**Values of density of states near the Fermi level and Fermi velocity in crystals of two elements**

Here are 13 crystals of two elements with their density of states near the Fermi level and Fermi velocity. The values were calculated with r2SCAN+rVV10, using VASP. The crystal structures themselves had been relaxed beforehand with a different method, PBE+D3(BJ). The mean atomic mass is fixed by the formula, so it is not something the calculations produced.

```
crystal,structure,DOS within 0.2 eV of the Fermi level (states/eV per atom),mean atomic mass (u),mean Fermi velocity (×10⁵ m/s)
NaS2,CdI2 type,0.777,29.0,3.63
TiN,I4/mmm,0.409,30.9,4.87
MoN,WC type,0.522,55.0,6.58
MoN,NiAs type,0.442,55.0,7.31
PdS2,CdI2 type,0.284,56.8,4.30
ZnSe,rock salt,0.181,72.2,4.64
InS,zinc blende,0.575,73.4,4.70
GaSe,NiAs type,0.264,74.3,9.26
WN,I4/mmm,0.384,98.9,3.73
CdTe,NiAs type,0.151,120.0,4.62
LaI2,I4/mmm,0.365,130.9,4.73
AuSe,C2/m,0.161,138.0,5.08
HfTe2,CdI2 type,0.230,144.6,4.76
```

There is no clear pattern linking the Fermi velocity to the mean atomic mass in these data.